### Calculated effective electron mass, band gap and effective hole mass of crystals that contain tellurium

For 8 crystals that contain tellurium, the effective electron mass, band gap and effective hole mass were calculated with TPSS in VASP and are given below. Geometries were taken from a prior relaxation with PBEsol. The mean atomic mass is not a result of the calculations. It follows from the formula.

```
crystal             electron mass (mₑ)  band gap (eV)  mean atomic mass (u)  hole mass (mₑ)
Mg4Te3Se (R3m)                   0.216          2.244                    70            0.49
ZnCdTe2 (P3m1)                   0.097          1.030                   108            0.24
Zn4Te3Se (R3m)                   0.118          0.892                    90            0.22
Mg6Zn2Te7Se (Imm2)               0.286          0.751                    78            0.49
SnTeO4 (Cmmm)                    0.431          0.645                    52            0.61
Cd10Te8SeS (Pm)                  0.086          0.604                   113            0.19
Cd5Te4S (R3m)                    0.090          0.557                   110            0.19
GeTeO4 (Cmmm)                    0.842          0.504                    44            0.55
```

GeTeO4 has the largest effective electron mass in the table (0.842 mₑ), and Cd10Te8SeS has the smallest effective electron mass (0.086 mₑ). Mean atomic mass and effective electron mass mostly move in opposite directions in this set.

Mg6Zn2Te7Se and Mg4Te3Se do not follow this: Mg6Zn2Te7Se has the higher mean atomic mass (78 u against 70 u), but its effective electron mass is larger (0.286 mₑ against 0.216 mₑ). Splitting the table into the 3 crystals that contain cadmium and the rest gives mean effective electron masses of 0.091 mₑ and 0.379 mₑ.